Each row is one of 15 films that contain thallium. The columns give the minimum direct gap and electron affinity. These are calculated values (PBEsol, VASP).

```
crystal            crystal structure    film  minimum direct gap (eV)  electron affinity (eV)
TlAgSe2(11-20)                   R3m   6.5 Å                    0.209                    5.08
ZnGaTlO4(11-20)                  R3m   5.1 Å                    0.701                    5.20
KTlO(010)                       C2/m   5.4 Å                    0.787                    2.46
InTlS2(11-20)                   R-3m   5.8 Å                    0.864                    3.98
InTlTe2(101)                  I4/mcm   5.4 Å                    0.889                    4.03
In2TlP3(11-20)                  P3m1   6.3 Å                    0.961                    4.54
Tl3AsSe3(11-20)                  R3m   9.8 Å                    1.044                    3.61
GaInTl2Se4(110)                 P2/m   6.8 Å                    1.326                    4.23
GaTlAsP(11-20)                  P3m1   4.1 Å                    1.670                    3.83
Tl2BrCl(11-20)                  R-3m   6.8 Å                    1.831                    3.47
TlBS3(010)                    P2_1/c  17.6 Å                    1.892                    3.05
VTlO3(010)                      Pbcm   5.5 Å                    3.073                    4.04
KTlCl2(10-10)                  P-3m1   7.5 Å                    3.716                    2.42
NaTlF2(11-20)                   R-3m   3.5 Å                    4.159                    1.80
Na4TlBrCl4(11-20)               R-3m   4.1 Å                    4.210                    2.11
```

NaTlF2(11-20) has the smallest electron affinity of all entries. ZnGaTlO4(11-20) has the largest electron affinity. Crystals with a larger minimum direct gap tend to have a smaller electron affinity. Compare VTlO3(010) (minimum direct gap 3.073 eV, electron affinity 4.04 eV) with KTlO(010) (minimum direct gap 0.787 eV, electron affinity 2.46 eV). VTlO3(010) has the larger minimum direct gap, yet the larger electron affinity. 3 crystals in the table contain chlorine. Their mean electron affinity is 2.67 eV. For the others, the mean is 3.82 eV.